Computed densities of states near the Fermi level for crystals that contain carbon

The densities of states near the Fermi level of 15 crystals that contain carbon were computed with LDA in Quantum ESPRESSO. The table collects the results. The crystal structures had been relaxed beforehand with rev-vdW-DF2. Mean atomic masses are taken from the formulas, not from the calculations.

```
crystal            mean atomic mass (u)  DOS within 0.2 eV of the Fermi level (states/eV per atom)
Si3C2 (Imm2)                      21.66                                                      0.137
Si2GeC3 (P3m1)                    27.47                                                      0.245
Al4GeC2 (R3m)                     29.23                                                      0.265
Si3Sn2C5 (R3m)                    38.17                                                      0.143
Si3Ge2SnC2 (P3m1)                 46.53                                                      0.189
HfSi4Ge2C3 (R3m)                  47.21                                                      0.316
GaCBr (P-3m1)                     53.88                                                      0.140
Sn2C3 (R3m)                       54.69                                                      0.154
SnC (Imm2)                        65.36                                                      0.265
GaCI (P-3m1)                      69.54                                                      0.311
Sn3C2 (Imm2)                      76.03                                                      0.430
In4GeC2 (R3m)                     79.42                                                      0.318
GePb2C3 (P3m1)                    87.18                                                      0.295
GePb4C5 (R3m)                     96.15                                                      0.443
GeSnPbC (P3m1)                   102.64                                                      0.305
```

At 0.443 states/eV per atom, the density of states near the Fermi level of GePb4C5 is the highest in the set. The density of states near the Fermi level of Si3C2 is the lowest, at 0.137 states/eV per atom. In general, a higher density of states near the Fermi level goes with a higher mean atomic mass, with some exceptions. The tendency does not hold for Si2GeC3 and GaCBr. Although the density of states near the Fermi level of Si2GeC3 is higher (0.245 states/eV per atom against 0.140 states/eV per atom), its mean atomic mass is lower (27.47 u against 53.88 u). A second deviation occurs for Sn3C2 and GeSnPbC. Although the density of states near the Fermi level of Sn3C2 is higher (0.430 states/eV per atom against 0.305 states/eV per atom), its mean atomic mass is lower (76.03 u against 102.64 u). GaCI and GeSnPbC have nearly the same density of states near the Fermi level, 0.311 states/eV per atom and 0.305 states/eV per atom. Their mean atomic masses differ clearly, 69.54 u against 102.64 u.